Crystals of three elements and their calculated density and mean nearest-neighbour distance

What you see in the table are the density and mean nearest-neighbour distance of 12 crystals of three elements, calculated with r2SCAN using VASP 6.6.1. We didn't compute the mean atomic mass. It is set by the formula of each crystal.

```
crystal           structure  density (g/cm³)  mean nearest-neighbour distance (Å)  mean atomic mass (u)
Pt8SiGe3               Pmm2           16.011                               2.4415                150.55
TiAlCu2             Heusler            6.263                               2.5907                 50.49
CrPbO3     cubic perovskite            8.904                               2.0872                 61.44
TaNb2C3              I4/mmm            9.935                               2.2233                 67.13
Zr2Hf5N7               C2/m           11.934                               2.2417                 83.78
BaMg14Ga               Amm2            2.345                               3.0595                 34.21
Cr3AlB4                Pmmm            5.464                               1.9528                 28.28
Ti3Cu2Ag               Pmmn            6.952                               2.6155                 63.09
Al3Cu3Ir2              C2/m           10.399                               2.4689                 82.00
Hf4Ti3N7               C2/m           10.518                               2.1687                 68.26
YAl3O6                 C2/m            3.889                               1.8297                 26.58
CoW4P                P4/mcc           16.401                               2.4835                137.54
```

Of all the crystals here, CoW4P has the highest density, at 16.401 g/cm³, and BaMg14Ga has the lowest, at 2.345 g/cm³. Roughly speaking, the crystals that have the higher mean atomic mass are also the ones with the higher density, though there are exceptions. Not every pair fits. For Pt8SiGe3 the mean atomic mass is 150.55 u and for CoW4P it is 137.54 u, so Pt8SiGe3 is ahead there. Its density, however, is lower: 16.011 g/cm³ for Pt8SiGe3, 16.401 g/cm³ for CoW4P.